## Calculated minimum direct gaps of crystals that contain aluminium

The following table gives 9 crystals that contain aluminium together with their minimum direct gaps, as obtained from WC calculations run in PySCF. Before these calculations, the structures had been relaxed with another method, PBEsol. The mean atomic mass, by contrast, is not a result of the calculations. It can be found from the formula.

| crystal | structure | minimum direct gap (eV) | mean atomic mass (u) |
|---|---|---|---|
| Al2SbP | R3m | 0.3 | 51.7 |
| Al3GaSb4 | Pm | 0.5 | 79.7 |
| AlCuTe2 | I-42d | 1.0 | 86.4 |
| TaAlSn2O6 | P4/mmm | 1.0 | 54.1 |
| TaAlPb2O6 | P4/mmm | 1.4 | 71.8 |
| AlInP2 | R3m | 1.5 | 50.9 |
| AlP | wurtzite | 2.3 | 29.0 |
| LuAlO3 | P3m1 | 2.6 | 50.0 |
| LaAlO3 | R-3c | 3.9 | 42.8 |

As a rule, though not without exceptions, the crystals whose minimum direct gap is larger have a lower mean atomic mass. Look at AlCuTe2 and Al2SbP to see that the rule is not strict: AlCuTe2 has a larger minimum direct gap (1.0 eV against 0.3 eV), but a higher mean atomic mass (86.4 u against 51.7 u). The mean minimum direct gap is 2.2 eV for the 4 crystals that contain oxygen and 1.1 eV for all other crystals in the table.